This table holds calculated band gap, maximum zone-centre phonon frequency without LO shift, volume per atom and electronic permittivity for 18 crystals that contain bromine. The method was PBE, run in the unnamed code.

| crystal | structure | band gap (eV) | max. phonon at Γ, no LO shift (cm⁻¹) | volume per atom (Å³) | electronic relative permittivity |
|---|---|---|---|---|---|
| CsGaBrF2 | Imm2 | 3.2 | 581.2 | 30.42 | 2.600 |
| CsInBrF2 | Imm2 | 2.9 | 392.4 | 28.28 | 3.099 |
| Mg2BrCl3 | P-6m2 | 2.8 | 329.6 | 27.56 | 2.804 |
| CsTlPtBr3Cl3 | R3m | 1.6 | 300.4 | 33.50 | 3.683 |
| Ca2BrCl3 | P-6m2 | 4.0 | 277.8 | 35.85 | 2.535 |
| Pb2BrClF2 | P4mm | 3.0 | 267.4 | 22.44 | 4.772 |
| CsKPdBr4 | Pmmm | 1.3 | 237.3 | 40.43 | 2.888 |
| K3Na2Br5 | I4/mmm | 4.0 | 154.9 | 33.97 | 2.615 |
| LiBr | rock salt | 4.9 | 141.2 | 20.92 | 3.414 |
| PbBr2 | rutile | 2.6 | 141.0 | 39.71 | 4.867 |
| In2Ag2IBr2Cl | P4mm | 1.1 | 139.9 | 37.58 | 4.570 |
| K2In2IBr2Cl | P4mm | 2.3 | 135.4 | 35.88 | 4.130 |
| Cs2Rb2BrCl3 | P4mm | 4.6 | 128.5 | 35.92 | 2.721 |
| InTlBrCl | P4mm | 1.7 | 126.0 | 31.60 | 5.765 |
| In2Tl2IBr2Cl | P4mm | 1.6 | 107.1 | 35.35 | 5.909 |
| Cs2BrCl | R-3m | 4.4 | 106.7 | 47.28 | 2.440 |
| RbBr | rock salt | 4.2 | 76.1 | 43.20 | 2.460 |
| Cs2IBr | R-3m | 3.9 | 67.9 | 55.30 | 2.615 |

The electronic permittivity is highest for In2Tl2IBr2Cl and lowest for Cs2BrCl. The values are 5.909 and 2.440. Where the band gap is larger, the electronic permittivity is mostly lower.

LiBr is an exception. Its band gap is larger than that of CsGaBrF2, 4.9 eV against 3.2 eV. Yet its electronic permittivity is higher, 3.414 against 2.600. Split the table in two. The 3 crystals that contain thallium average 5.119 in electronic permittivity. The others average 3.235.

Whether all of these crystals can be made is not shown by such calculations. Some have never been more than hypothetical.